### Computed values of gap between filled and empty levels and maximum atomic spin moment for point defects in crystals that contain silver

This entry records calculated gap between filled and empty levels and maximum atomic spin moment for 11 point defects in crystals that contain silver. All values were obtained with PBEsol as implemented in SIESTA. The geometries were not relaxed in these calculations but taken from an earlier relaxation with r2SCAN.

| crystal | crystal structure | defect | gap between filled and empty levels (eV) | max. spin moment of an atom (μB) |
|---|---|---|---|---|
| AlAgO2 | R-3m | Ag vacancy, cell of 27 atoms | 0.00 | 0.09 |
| AlAgSiO4 | I-4 | B-doped, cell of 35 atoms | 0.00 | 0.13 |
| Na4AgCl5 | Immm | S-doped, cell of 30 atoms | 0.17 | 0.32 |
| Nb4Ag2O11 | R3c | N-doped, cell of 34 atoms | 0.21 | 0.39 |
| InAgGeSe4 | I-4 | In vacancy, cell of 34 atoms | 0.23 | 0.39 |
| Ag2O3 | Fdd2 | Pd-doped, cell of 30 atoms | 0.02 | 0.40 |
| InAgS2 | I-42d | Pt-doped, cell of 32 atoms | 0.00 | 0.50 |
| VAg3Te4 | P-43m | Cd-doped, cell of 32 atoms | 0.11 | 0.80 |
| AlAgS2 | I-42d | Ti-doped, cell of 32 atoms | 0.02 | 0.91 |
| TaCr3Ag2S8 | R-3m | Cr vacancy, cell of 27 atoms | 0.00 | 3.00 |
| CrAgSe2 | R3m | Rb-doped, cell of 28 atoms | 0.23 | 3.08 |

Rb-doped CrAgSe2 shows the largest maximum atomic spin moment, 3.08 μB, whereas the Ag vacancy in AlAgO2 shows the smallest, 0.09 μB. No clear relation between the gap between filled and empty levels and the maximum atomic spin moment is apparent in this table. Averaged over the 4 crystals that contain oxygen, the maximum atomic spin moment is 0.25 μB. For the others the average is 1.29 μB.